# Results for crystals of space group I-4m2: mean nearest-neighbour distance and density of states near the Fermi level

The table lists the mean nearest-neighbour distance and density of states near the Fermi level of 7 crystals of space group I-4m2, calculated with r2SCAN in the unnamed code. Unlike the other columns, the mean atomic mass comes directly from the formula, not from the calculations.

| crystal | mean atomic mass (u) | mean nearest-neighbour distance (Å) | DOS within 0.2 eV of the Fermi level (states/eV per atom) |
|---|---|---|---|
| Si5C | 25 | 2.17 | 0.0 |
| TaWO4 | 71 | 1.99 | 0.2 |
| SrCuAgGe2 | 81 | 2.70 | 0.3 |
| TlAgTe2 | 142 | 2.99 | 0.4 |
| LaGeSn | 110 | 2.87 | 0.4 |
| PdPtSi | 110 | 2.46 | 0.4 |
| AlCuRu2 | 73 | 2.63 | 0.9 |

The largest mean nearest-neighbour distance belongs to TlAgTe2 (2.99 Å), the smallest to TaWO4 (1.99 Å). Crystals with a larger mean nearest-neighbour distance tend to have a higher mean atomic mass as well. The trend does not hold for SrCuAgGe2 and PdPtSi. Although the mean nearest-neighbour distance of SrCuAgGe2 is larger (2.70 Å versus 2.46 Å), its mean atomic mass, 81 u, is lower than that of PdPtSi, 110 u.